The following table contains the longitudinal speed of sound and bulk modulus of 14 crystals that contain silicon. None of the values are measured. They were obtained from calculations with LDA in Quantum ESPRESSO.

| crystal | longitudinal speed of sound (km/s) | bulk modulus (GPa) |
|---|---|---|
| SiSn (Pmma) | 4.83 | 63 |
| SiSe2O6 (P2_1/c) | 4.87 | 51 |
| TaSi (Cmmm) | 5.32 | 200 |
| RuWSi (half-Heusler) | 5.79 | 252 |
| SiGe (wurtzite) | 6.36 | 85 |
| SiGe (P3m1) | 6.38 | 85 |
| SiGe (zinc blende) | 6.41 | 86 |
| NiSi2 (fluorite) | 6.92 | 166 |
| TiSi (Cmmm) | 7.19 | 152 |
| TiNiSi (half-Heusler) | 7.68 | 182 |
| TiSiC2 (P3m1) | 9.08 | 199 |
| CaSiO3 (cubic perovskite) | 10.53 | 250 |
| SiO2 (rutile) | 11.84 | 313 |
| Si3C5 (P-43m) | 12.95 | 259 |

The highest longitudinal speed of sound in the table belongs to Si3C5 (12.95 km/s), while SiSn has the lowest (4.83 km/s). A higher bulk modulus usually goes together with a higher longitudinal speed of sound in this table. A case that does not fit is that of RuWSi and TiSi. The bulk modulus is 252 GPa for RuWSi and 152 GPa for TiSi, and the longitudinal speed of sound is 5.79 km/s and 7.19 km/s, so the crystal with the higher bulk modulus here has the lower longitudinal speed of sound.